My calculations with MACE-MPA-0 in MACE gave the distance to the site's neighbours and change in volume per atom of the 17 point defects in crystals that contain tantalum shown in the table.

```
crystal	crystal structure	defect	mean distance to neighbours (Å)	change in volume (%)
KTaO3	cubic perovskite	16.7% N	2.02	1.660
Ta2O5	Cmmm	10% F	2.23	1.739
TaSi3C4	P3m1	4.17% N	2.01	-0.396
TaNbCo6	Fm-3m	Mo-doped, cell of 32 atoms	2.55	-0.601
Lu2TaNbO8	P2	N-doped, cell of 24 atoms	1.97	2.921
TaNbC2	P-6m2	6.25% O	2.22	-0.161
TaVC2	R-3m	25% W	2.16	1.728
TaNbP2	Cm	Zr-doped, cell of 36 atoms	2.57	0.936
Ta3VO10	Amm2	Mo-doped, cell of 42 atoms	1.90	1.220
Ti2TaAlC2	P6_3mc	25% Nb	2.17	0.253
TaNb3N4	Cm	C-doped, cell of 24 atoms	2.24	0.457
LaTaO4	Cmc2_1	Sn-doped, cell of 24 atoms	2.07	1.498
TaMoN2	P3m1	Nb-doped, cell of 32 atoms	2.24	0.462
Zr4Ta3VC4N4	P3m1	Bi-doped, cell of 32 atoms	2.47	2.938
Ta4NbC4	I4/m	S-doped, cell of 36 atoms	2.39	2.155
YTaO4	C2/c	12.5% Ti	2.39	-1.342
TaP	WC type	5.56% Te, −1.2% biaxial strain in the (0001) plane	2.64	1.122
```

For these crystals, knowing the change in volume per atom does not tell me much about the distance to the site's neighbours. At the top of the range for distance to the site's neighbours is TaP with 5.56% Te with 2.64 Å, and at the bottom is Mo-doped Ta3VO10 with 1.90 Å.